Crystals that contain potassium: band gaps

The rows hold 14 crystals that contain potassium. Their band gaps are calculated values, obtained with HSE06@PBE in GPAW. The geometries come from an earlier relaxation with r2SCAN. The mean atomic masses need no calculation. The formulas fix them.

| crystal | structure | band gap (eV) | mean atomic mass (u) |
|---|---|---|---|
| KClO3 | R3m | 6.704 | 24.5 |
| K2MgF4 | I4/mmm | 8.909 | 25.5 |
| K2GaBO4 | F-43m | 5.241 | 27.8 |
| KF | rock salt | 8.389 | 29.0 |
| K3MoF6 | Fm-3m | 3.055 | 32.7 |
| K2NaTaNb2O9 | Pm | 3.922 | 40.8 |
| KCdGeO3F | P-6m2 | 2.527 | 41.6 |
| KIO3 | P1 | 4.008 | 42.8 |
| KYSn2O6 | P4/mmm | 3.279 | 46.1 |
| K2BrCl | P4/mmm | 5.880 | 48.4 |
| K4ZnHgCl8 | Pm | 4.459 | 50.4 |
| K2Se | antifluorite | 2.955 | 52.4 |
| K2AgSbS4 | Fddd | 2.721 | 54.5 |
| KMgBi | P4/nmm | 1.020 | 90.8 |

The largest band gap belongs to K2MgF4 (8.909 eV), and the smallest band gap to KMgBi (1.020 eV). Sort the rows by band gap, and the mean atomic mass mostly falls. K2BrCl breaks the tendency. With 5.880 eV, its band gap is larger than the 3.055 eV of K3MoF6. Its mean atomic mass of 48.4 u is higher than the 32.7 u of K3MoF6. Compare also K4ZnHgCl8 and KCdGeO3F. K4ZnHgCl8 has the larger band gap: 4.459 eV, while KCdGeO3F has 2.527 eV. Its mean atomic mass is nevertheless higher: 50.4 u, while KCdGeO3F has 41.6 u.